## Maximum atomic spin moment and maximum gap near the Fermi level of point defects in crystals that contain oxygen

Calculations with HSE06 in VASP 6.6.1 yielded the maximum atomic spin moment and maximum gap near the Fermi level of 11 point defects in crystals that contain oxygen, which are listed below. These calculations were performed on structures relaxed earlier with PBE.

```
crystal   crystal structure                                                                defect  max. spin moment of an atom (μB)  max. gap near the Fermi level (eV)
HfO2               P4_2/nmc  La-doped, +0.75% biaxial strain in the (001) plane, cell of 24 atoms                             0.137                               5.793
LuTaO4                 P2/c                                            Zr-doped, cell of 24 atoms                             0.307                               5.345
Si3GeO8                  C2                                     Li interstitial, cell of 25 atoms                             0.290                               3.683
SiGeO4                 P2/c                                          Ge vacancy, cell of 23 atoms                             0.642                               2.409
AlCuO2             P6_3/mmc                                            Hg-doped, cell of 32 atoms                             0.115                               2.296
MgZnO2                 R-3m                                             N-doped, cell of 28 atoms                             0.472                               2.182
ZnRh2O4              spinel                                          Rh vacancy, cell of 55 atoms                             0.110                               1.439
Rb2Sn2O3               R-3m                                            Ba-doped, cell of 28 atoms                             0.041                               1.311
GeO2               P4_2/mnm   Ge vacancy, −2% biaxial strain in the (001) plane, cell of 23 atoms                             0.544                               0.958
TiSiO4               Pmn2_1                                                              12.5% As                             0.322                               0.538
W3MoO12                  P4                                                               8.33% N                             0.542                               0.429
```

The largest maximum gap near the Fermi level in the table is that of La-doped HfO2, at 5.793 eV, whereas W3MoO12 with 8.33% N, at 0.429 eV, has the smallest. We find no systematic dependence of the maximum gap near the Fermi level on the maximum atomic spin moment among these crystals.